For 11 bismuth-doped crystals, the following table gives the gap between filled and empty levels and maximum atomic spin moment as calculated with PBEsol in the unnamed plane-wave code.

| crystal | crystal structure | defect | gap between filled and empty levels (eV) | max. spin moment of an atom (μB) |
|---|---|---|---|---|
| MnF2 | P4_2/mnm | Bi-doped, cell of 24 atoms | 0.58 | 4.138 |
| CsMnSb | P4/nmm | Bi-doped, cell of 24 atoms | 0.59 | 3.798 |
| MgSe | wurtzite | Bi-doped, cell of 48 atoms | 0.36 | 0.326 |
| CaTiGeO5 | C2/c | Bi-doped, cell of 32 atoms | 0.00 | 0.237 |
| Y2Si2O7 | P2_1/m | Bi-doped, cell of 44 atoms | 0.49 | 0.222 |
| Sc2Ge2O7 | C2/m | Bi-doped, cell of 33 atoms | 0.41 | 0.215 |
| Ba2SnO4 | I4/mmm | Bi-doped, cell of 35 atoms | 0.00 | 0.196 |
| WTeSe | – | Bi-doped, sheet, cell of 36 atoms | 0.00 | 0.160 |
| SiO2 | I-42d | Bi-doped, cell of 48 atoms | 0.43 | 0.160 |
| CaWO4 | I4_1/a | Bi-doped, cell of 48 atoms | 0.00 | 0.137 |
| ZrHfTi2O8 | Cmm2 | Bi-doped, cell of 48 atoms | 0.00 | 0.107 |

A larger maximum atomic spin moment mostly goes with a larger gap between filled and empty levels here, although the trend is not strict. Not every crystal fits, though. Bi-doped CaTiGeO5 has a larger maximum atomic spin moment than Bi-doped SiO2 (0.237 μB against 0.160 μB), yet a smaller gap between filled and empty levels (0.00 eV against 0.43 eV).